For 6 crystals of space group P6/mmm that contain gallium, the bulk modulus and density given below were obtained from PBEsol calculations performed in GPAW.

| crystal | bulk modulus (GPa) | density (g/cm³) |
|---|---|---|
| NbGa2 | 145.2 | 8.15 |
| YGa2 | 79.3 | 6.22 |
| LaGa2 | 72.7 | 6.62 |
| LiGa2 | 49.7 | 4.81 |
| SrGa2 | 45.8 | 4.96 |
| BaGa2 | 42.5 | 5.43 |

In most cases, the bulk modulus is higher where the density is higher. Comparing BaGa2 with LiGa2 gives a counterexample. The density of BaGa2 (5.43 g/cm³) exceeds that of LiGa2 (4.81 g/cm³), while the bulk modulus of BaGa2 (42.5 GPa) is lower than that of LiGa2 (49.7 GPa). NbGa2 has the highest density in the table (8.15 g/cm³), and LiGa2 the lowest density (4.81 g/cm³).